## Calculated minimum direct gaps of crystals that contain phosphorus

In this exercise we work with 9 crystals that contain phosphorus, whose minimum direct gaps were computed at the PBE+D3 level in Quantum ESPRESSO 7.5. Structural relaxation was not part of these runs: it had been done before with PBE. Keep in mind that the mean atomic mass follows from the formula alone.

| crystal | mean atomic mass (u) | minimum direct gap (eV) |
|---|---|---|
| Li3PO4 (Pmn2_1) | 14 | 6.049 |
| Al2PCl (Pmn2_1) | 30 | 1.708 |
| AlB2P3 (P3m1) | 24 | 1.476 |
| AlIn3P4 (Pmm2) | 62 | 0.939 |
| Li2ZnCdP2 (P-4m2) | 42 | 0.930 |
| Ga3InP4 (R3m) | 56 | 0.871 |
| Ga2PCl (Pmn2_1) | 51 | 0.603 |
| In2PCl (Pmn2_1) | 74 | 0.468 |
| BaPI (Cc) | 98 | 0.312 |

The minimum direct gap ranges from 0.312 eV for BaPI up to 6.049 eV for Li3PO4. If the rows are compared pairwise, the one with the higher mean atomic mass usually has the smaller minimum direct gap. AlIn3P4 runs against this trend. Its mean atomic mass is higher than that of Ga2PCl (62 u against 51 u), yet its minimum direct gap is larger (0.939 eV against 0.603 eV). Consider the series Al2PCl 1.708 eV, Ga2PCl 0.603 eV, In2PCl 0.468 eV. One element is replaced by the next heavier member of its group each time, and each step lowers the minimum direct gap.